## Calculated effective hole mass and band gap of crystals that contain oxygen

The table lists the effective hole mass and band gap of 6 crystals that contain oxygen, calculated with AM05 in SIESTA 5.4.2. The calculations start from structures relaxed earlier with PBEsol.

```
crystal	structure	hole mass (mₑ)	band gap (eV)
HfSi2SnO8	Pm	1.722	2.135
KYTi2O6	I-42m	1.059	2.080
MgAl4CoO8	F-43m	3.917	0.531
Ge2PNO	Cc	1.384	2.151
Mg2SiGeO6	Cc	2.342	3.305
TiSn2Pb3O9	Pm	0.840	1.496
```

No crystal in the table exceeds the effective hole mass of MgAl4CoO8 (3.917 mₑ), and none falls below that of TiSn2Pb3O9 (0.840 mₑ). No evident pattern links the effective hole mass to the band gap among these crystals.